### Defect formation energy and maximum shift of a host atom of point defects in crystals that contain strontium

Listed are 11 point defects in crystals that contain strontium with their defect formation energy and maximum shift of a host atom, all computed at the PBE level in the unnamed code.

| crystal | crystal structure | defect | defect formation energy (eV) | max. shift of a host atom (Å) |
|---|---|---|---|---|
| Sr2VGaO6 | Fm-3m | V vacancy, cell of 39 atoms | 14.4 | 0.14 |
| Ba2SrTi3O9 | P4mm | Ti vacancy (site 1 of 3), cell of 29 atoms | 14.3 | 0.21 |
| SrWO4 | I4_1/a | Sr vacancy, cell of 23 atoms | 10.9 | 0.26 |
| SrMoO4 | I4_1/a | Sr vacancy, cell of 23 atoms | 10.8 | 0.33 |
| BaSrIn2O5 | Cc | In vacancy (4-fold site), cell of 35 atoms | 6.7 | 1.29 |
| SrCd2Sb2 | P-3m1 | Sr vacancy, cell of 44 atoms | 3.2 | 0.12 |
| Sr6AlGaN6 | P-6 | N vacancy (next to 1 Ga), cell of 27 atoms | 1.3 | 0.27 |
| SrCaCu10 | P6/mmm | Cu vacancy (site 1 of 3), cell of 35 atoms | 0.8 | 0.14 |
| SrAu5 | P6/mmm | Sr vacancy, cell of 53 atoms | 0.2 | 0.17 |
| Ba2Sr2RuMoO8 | Amm2 | Ba-on-Sr antisite (site 2 of 2), cell of 28 atoms | 0.2 | 0.09 |
| Sr2ScVO6 | I4/m | Sc-on-Sr antisite, cell of 30 atoms | -0.5 | 0.70 |

The defect formation energy and the maximum shift of a host atom show no clear relation in this table. The maximum shift of a host atom ranges from 0.09 Å for the Ba-on-Sr antisite in Ba2Sr2RuMoO8 to 1.29 Å for the In vacancy in BaSrIn2O5. Defect energies are for neutral defects, with atoms exchanged with the pure elements.